This table gives 12 films with (11-20) faces that contain tin with their mean nearest-neighbour distance, surface energy and density of states near the Fermi level, calculated in VASP 6.6.1 with PBEsol.

```
crystal            crystal structure   film  mean nearest-neighbour distance (Å)  surface energy (J/m²)  DOS within 0.2 eV of the Fermi level (states/eV per atom)
CdSnSb2(11-20)                  P3m1  6.9 Å                                2.788                   0.37                                                        0.7
MgSnSb2(11-20)                   R3m  6.9 Å                                2.778                   0.45                                                        0.6
InPdSn2(11-20)                 P-3m1  8.9 Å                                2.714                   0.70                                                        0.5
ZnSnSb2(11-20)                   R3m  6.7 Å                                2.680                   0.52                                                        0.5
Li2CdGe2Sn(11-20)                R3m  8.9 Å                                2.679                   0.58                                                        0.2
AlAuSn2(11-20)                 P-3m1  4.5 Å                                2.660                   0.66                                                        0.4
CoAg2Sn2(11-20)                P-6m2  6.6 Å                                2.625                   1.06                                                        0.7
NiSnSb2(11-20)                   R3m  6.3 Å                                2.586                   0.33                                                        0.7
CuAuSnBi(11-20)                 P3m1  4.4 Å                                2.583                   0.62                                                        0.4
CuSn(11-20)                NiAs type  4.1 Å                                2.556                   0.96                                                        0.5
TaSnS2(11-20)               P6_3/mmc  4.9 Å                                2.488                   1.23                                                        0.4
Zr2SnC(11-20)               P6_3/mmc  5.0 Å                                2.382                   2.11                                                        0.6
```

- Surface energy tends to be lower where mean nearest-neighbour distance is larger.
- InPdSn2(11-20) and NiSnSb2(11-20) go against this: InPdSn2(11-20) has the larger mean nearest-neighbour distance (2.714 Å against 2.586 Å) but the higher surface energy (0.70 J/m² against 0.33 J/m²).
- Mean nearest-neighbour distance is largest for CdSnSb2(11-20) (2.788 Å) and smallest for Zr2SnC(11-20) (2.382 Å).